Table of minimum direct gaps for crystals that contain oxygen

This entry covers 11 crystals that contain oxygen. Their minimum direct gaps were calculated with mBJ, using VASP. The crystal structures had been relaxed with PBE before these calculations. The column of mean atomic mass comes from the formula, not from the calculations.

```json
[
  {"crystal": "InAgO2", "structure": "R-3m", "mean atomic mass (u)": 63.7, "minimum direct gap (eV)": 2.3},
  {"crystal": "SiSn3O8", "structure": "C2/m", "mean atomic mass (u)": 42.7, "minimum direct gap (eV)": 2.6},
  {"crystal": "PbZrO3", "structure": "Amm2", "mean atomic mass (u)": 69.3, "minimum direct gap (eV)": 4.0},
  {"crystal": "Zr2HfSnO8", "structure": "Amm2", "mean atomic mass (u)": 50.6, "minimum direct gap (eV)": 4.1},
  {"crystal": "HfZn2SnO6", "structure": "R3", "mean atomic mass (u)": 52.4, "minimum direct gap (eV)": 4.2},
  {"crystal": "LuScAl2O6", "structure": "P2_1/c", "mean atomic mass (u)": 37.0, "minimum direct gap (eV)": 4.6},
  {"crystal": "LaLuTa2O8", "structure": "P2", "mean atomic mass (u)": 67.0, "minimum direct gap (eV)": 5.2},
  {"crystal": "SiGeN2O", "structure": "Cc", "mean atomic mass (u)": 28.9, "minimum direct gap (eV)": 5.3},
  {"crystal": "Mg3ZnO4", "structure": "C2/m", "mean atomic mass (u)": 25.3, "minimum direct gap (eV)": 5.3},
  {"crystal": "HfO2", "structure": "fluorite", "mean atomic mass (u)": 70.2, "minimum direct gap (eV)": 5.7},
  {"crystal": "Lu2O3", "structure": "R-3c", "mean atomic mass (u)": 79.6, "minimum direct gap (eV)": 7.0}
]
```

The largest minimum direct gap here is 7.0 eV, for Lu2O3. The smallest is 2.3 eV, for InAgO2. Knowing the mean atomic mass of a crystal in this table says little about its minimum direct gap. The 3 crystals that contain lutetium have a mean minimum direct gap of 5.6 eV. The others have a mean of 4.2 eV.